# Crystals of space group R3m that contain oxygen compared by basal-plane lattice thermal conductivity at 300 K, mean nearest-neighbour distance and effective electron mass

Listed here are 6 crystals of space group R3m that contain oxygen with their basal-plane lattice thermal conductivity at 300 K, mean nearest-neighbour distance and effective electron mass, all calculated at the PBEsol level using Quantum ESPRESSO 7.5. Bear in mind that some of these crystals exist only on paper, and calculations of this kind do not tell us which can be made.

| crystal | basal-plane lattice thermal conductivity at 300 K (W/(m K)) | mean nearest-neighbour distance (Å) | electron mass (mₑ) |
|---|---|---|---|
| MgZnO2 | 46.7 | 1.9677 | 0.242 |
| AlInO3 | 28.8 | 1.9379 | 0.264 |
| ZnAlInO4 | 26.1 | 1.9696 | 0.255 |
| MgAlInO4 | 26.1 | 1.9436 | 0.304 |
| AlInCdO4 | 13.7 | 1.9950 | 0.218 |
| KNbO3 | 8.0 | 2.0723 | 0.651 |

The basal-plane lattice thermal conductivity at 300 K ranges from 8.0 W/(m K) for KNbO3 to 46.7 W/(m K) for MgZnO2. In most cases a crystal with a higher basal-plane lattice thermal conductivity at 300 K has a smaller mean nearest-neighbour distance. One exception is MgZnO2, whose basal-plane lattice thermal conductivity at 300 K of 46.7 W/(m K) is higher than the 28.8 W/(m K) of AlInO3, whilst its mean nearest-neighbour distance, 1.9677 Å, is larger than 1.9379 Å.